# In-plane Young's modulus, electron affinity, effective electron mass and ionisation energy of single layers that contain tellurium

Calculations with PBEsol in VASP supplied the in-plane Young's modulus, electron affinity, effective electron mass and ionisation energy shown for the 7 single layers that contain tellurium in this table.

```
crystal	in-plane Young's modulus (N/m)	electron affinity (eV)	electron mass (mₑ)	ionisation energy (eV)
ScSbTeSe2	66.2	5.10	0.153	5.66
PbSb2Te4	74.9	4.36	0.091	5.07
BaSb2Te4	60.2	4.55	0.110	5.35
Sc2GeTe4	88.3	4.56	1.358	5.30
BaBi2Te4	58.3	4.61	0.109	5.73
W2MoTe6	92.8	3.63	0.434	4.81
SnTe	51.2	3.40	0.074	4.06
```

Of the crystals in the table, Sc2GeTe4 has the largest effective electron mass, at 1.358 mₑ, and SnTe has the smallest, at 0.074 mₑ. There is a broad tendency for the effective electron mass to follow the in-plane Young's modulus, so that a higher in-plane Young's modulus mostly comes with a larger effective electron mass. Among the crystals that break the pattern are PbSb2Te4 and BaSb2Te4, where a higher in-plane Young's modulus for PbSb2Te4 (74.9 N/m against 60.2 N/m) goes with a smaller effective electron mass (0.091 mₑ against 0.110 mₑ).